Elastic constant C44, lattice parameter a and elastic constant C12 calculated for crystals of space group Pm-3m that contain carbon

This table reports the elastic constant C44, lattice parameter a and elastic constant C12 of 16 crystals of space group Pm-3m that contain carbon, calculated with MACE-MPA-0 using MACE.

```
crystal  C44 (GPa)   a (Å)  C12 (GPa)
Fe4C          89.0  3.7652      144.8
Ti4C3N       191.3  4.3113      128.7
Hf3MoC4      186.6  4.5741      148.4
ZrHf3C4      197.2  4.6702      147.4
Hf4CN3       153.4  4.5452      159.7
Sc3InC        90.8  4.5408       51.6
CdNi3C        57.4  3.8561      123.8
GaFe3C        89.2  3.7800      132.2
Hf4C3N       207.9  4.6078      151.7
Zr4C3N       182.9  4.6880      135.6
In4CN3        90.6  4.7008      103.5
LiNi3C        44.4  3.7558       91.5
AlCo3C        75.0  3.7188      116.0
ZnNi3C        51.5  3.7547      109.7
HgPd3C        30.8  4.1736      108.5
Ni3PbC        32.9  3.9455      115.1
```

Moving to entries with a larger lattice parameter a, one usually finds that the elastic constant C44 is higher as well. An exception is In4CN3: its lattice parameter a (4.7008 Å) is larger than that of Ti4C3N (4.3113 Å), yet its elastic constant C44, 90.6 GPa, is lower than that of Ti4C3N (191.3 GPa). Of all entries, AlCo3C has the smallest lattice parameter a at 3.7188 Å, whereas In4CN3 reaches 4.7008 Å, the largest lattice parameter a listed.